### A comparison of mean nearest-neighbour distance, minimum optical phonon frequency and maximum zone-centre phonon frequency without LO shift across crystals of two elements

This section turns to 10 crystals of two elements, whose mean nearest-neighbour distance, minimum optical phonon frequency and maximum zone-centre phonon frequency without LO shift were computed with PET-OMat-S as implemented in UPET and are listed in the table that follows.

\begin{tabular}{lrrr}
\hline
crystal & mean nearest-neighbour distance (Å) & min. optical phonon at Γ (cm⁻¹) & max. phonon at Γ, no LO shift (cm⁻¹) \\
\hline
InBi (wurtzite) & 2.967 & 21 & 134.71 \\
ZrIr3 (Cu3Au type) & 2.812 & 131 & 199.00 \\
Ga12Mo (Im-3) & 2.787 & 25 & 195.87 \\
NbW3 (Cmmm) & 2.753 & 93 & 225.13 \\
Cd4Pt3 (C2/m) & 2.739 & 43 & 173.49 \\
In2Co (P4/mmm) & 2.683 & 73 & 218.23 \\
In2Ni3 (R-3m) & 2.597 & 79 & 246.14 \\
FeNi7 (C2/m) & 2.480 & 143 & 296.76 \\
LuN2 (fluorite) & 2.320 & 310 & 395.87 \\
MgB2 (P6/mmm) & 2.019 & 325 & 685.66 \\
\hline
\end{tabular}

- Looking across the table, the maximum zone-centre phonon frequency without LO shift is mostly higher where the minimum optical phonon frequency is higher, even if this does not hold for every pair of crystals.
- ZrIr3 runs against this tendency: its minimum optical phonon frequency of 131 cm⁻¹ is higher than that of In2Ni3 (79 cm⁻¹), yet its maximum zone-centre phonon frequency without LO shift, 199.00 cm⁻¹, is lower than the 246.14 cm⁻¹ found for In2Ni3.
- Of all the crystals listed, MgB2 shows the highest minimum optical phonon frequency (325 cm⁻¹), while the lowest minimum optical phonon frequency belongs to InBi (21 cm⁻¹).
- Averaging the minimum optical phonon frequency separately gives 58 cm⁻¹ for the 3 crystals that contain indium and 153 cm⁻¹ for the rest of the table.